The table below lists the minimum optical phonon frequency, maximum zone-centre phonon frequency without LO shift and shear modulus of 6 crystals that contain gallium, calculated with r2SCAN+rVV10 in VASP 6.6.1. No calculation is needed for the mean atomic mass, which is determined by the formula.

```
crystal,min. optical phonon at Γ (cm⁻¹),"max. phonon at Γ, no LO shift (cm⁻¹)",shear modulus (GPa),mean atomic mass (u)
GaIn3Sb4 (P-43m),40.4,194,23.68,112.7
AlGa2SbAs2 (P3m1),33.8,364,39.21,73.0
AlGaBiP (Pmm2),51.5,390,35.35,84.2
AlGaSbP (Pmm2),58.0,403,41.04,62.4
AlGa2SbP2 (P3m1),41.8,431,45.31,58.4
Sc5GaN6 (P-62m),-65.4,655,73.44,31.5
```

At 73.44 GPa, the shear modulus of Sc5GaN6 is the highest in the table, while GaIn3Sb4 has the lowest, 23.68 GPa. Ordering by mean atomic mass reverses the ordering by shear modulus exactly. By convention, the table gives imaginary frequencies with a minus sign. Any negative entry signals that the structure is not stable in its present form.